### Crystals of space group Cm that contain hydrogen: band gaps

I ran PBE calculations in CP2K 2026.2 on 6 crystals of space group Cm that contain hydrogen, and the table below collects their band gaps. The mean atomic mass is not a calculated result. It follows directly from the formula.

| crystal | mean atomic mass (u) | band gap (eV) |
|---|---|---|
| TaVH | 78 | 0.000 |
| MgH4BrClO2 | 20 | 4.268 |
| MnH4BrClO2 | 23 | 2.252 |
| NiH4BrClO2 | 23 | 1.206 |
| CsLiH4SO5 | 21 | 4.453 |
| TiMoH | 48 | 0.000 |

I see a tendency for a larger band gap to go with a lower mean atomic mass. It is not without exceptions. I note an exception in CsLiH4SO5 and MgH4BrClO2. The band gap is 4.453 eV for CsLiH4SO5 and 4.268 eV for MgH4BrClO2, and the mean atomic mass is 21 u and 20 u, so the mean atomic mass of CsLiH4SO5 is higher.